This table holds calculated values of the electron affinity, band gap and ionisation energy for 12 sheets that contain selenium. All calculations used rev-vdW-DF2 and were run in CP2K. We did not relax the structures with the same method: that step was done with PBE+D3(BJ).

| crystal | form | electron affinity (eV) | band gap (eV) | ionisation energy (eV) |
|---|---|---|---|---|
| As2Se3 | 2 layers | 4.52 | 0.784 | 5.30 |
| PtSe2 | single layer | 4.43 | 1.350 | 5.78 |
| WSe2 | 4 layers | 3.96 | 0.989 | 4.94 |
| ZrHf2Se6 | 2 layers | 5.33 | 0.371 | 5.70 |
| SrSbSe3 | single layer | 4.77 | 1.378 | 6.15 |
| ZrHfSe4 | 2 layers | 5.34 | 0.329 | 5.67 |
| ZrSe3 | single layer | 5.20 | 0.237 | 5.44 |
| InSe | 2 layers | 4.78 | 1.004 | 5.78 |
| Hf3Se5S | single layer | 5.12 | 0.692 | 5.81 |
| GaSe | 4 layers | 4.36 | 0.965 | 5.33 |
| Bi5SbTe8Se | 2 layers | 4.50 | 0.456 | 4.96 |
| HfSe2 | single layer | 5.11 | 0.616 | 5.72 |

As a rule, the electron affinity tends to be smaller where the band gap is larger. An example that does not fit is SrSbSe3, whose band gap (1.378 eV) is larger than that of GaSe (0.965 eV), although its electron affinity (4.77 eV) is larger than that of GaSe (4.36 eV). Splitting the table helps here: 3 crystals contain zirconium, with a mean electron affinity of 5.29 eV, while the other crystals average 4.62 eV.